Calculations with PET-OMat-S, carried out in UPET, provided the formation energy and density of the 17 crystals of space group P2/m given in the table. The mean atomic mass depends only on the chemical formula and is therefore not a result of the calculations.

| crystal | mean atomic mass (u) | formation energy (eV/atom) | density (g/cm³) |
|---|---|---|---|
| SrHf5 | 163 | 0.348 | 10.8 |
| ZnGaHgSb2 | 116 | 0.148 | 7.0 |
| Co5Ru | 66 | 0.109 | 9.6 |
| Mg5Al | 25 | 0.016 | 1.9 |
| CuAuPd | 122 | -0.079 | 13.4 |
| FeCoSb4 | 100 | -0.090 | 8.2 |
| TiTaAl2 | 71 | -0.143 | 6.9 |
| CrRuB8 | 24 | -0.159 | 5.1 |
| TiTaRu2 | 108 | -0.161 | 11.3 |
| GaAlAs2 | 62 | -0.221 | 4.2 |
| Ni3AuSn4 | 106 | -0.229 | 9.3 |
| VMnB8 | 19 | -0.285 | 4.3 |
| YScB2N4 | 26 | -0.357 | 4.3 |
| NaCrTeS4 | 47 | -0.507 | 3.3 |
| Hf2VC3 | 74 | -0.722 | 10.8 |
| Zr6HfVN8 | 56 | -1.697 | 7.9 |
| Zr6HfTiN8 | 55 | -1.798 | 7.8 |

Where the mean atomic mass is higher, the density is mostly higher too. One deviation from the trend is found when ZnGaHgSb2 is compared with Co5Ru: with a higher mean atomic mass (116 u against 66 u), ZnGaHgSb2 nevertheless has a density that is lower (7.0 g/cm³ against 9.6 g/cm³).

The lower density of ZnGaHgSb2 compared with Co5Ru, despite its heavier atoms, is explained by its larger volume per atom, 27.305 Å³ against 11.437 Å³. The tendency is also not followed by TiTaAl2 and Zr6HfVN8. A higher mean atomic mass is computed for TiTaAl2 (71 u) than for Zr6HfVN8 (56 u), whereas the density of TiTaAl2, 6.9 g/cm³, is lower than that of Zr6HfVN8, 7.9 g/cm³. Although the atoms of TiTaAl2 are heavier, TiTaAl2 is the less dense of the two, because they take up more room (17.040 Å³ per atom against 11.725 Å³ for Zr6HfVN8). The 3 crystals that contain aluminium have a mean density of 4.3 g/cm³, whereas the mean for the remaining crystals is 8.1 g/cm³. The calculations do not establish that each of these crystals can be made, and several are known only as hypothetical structures.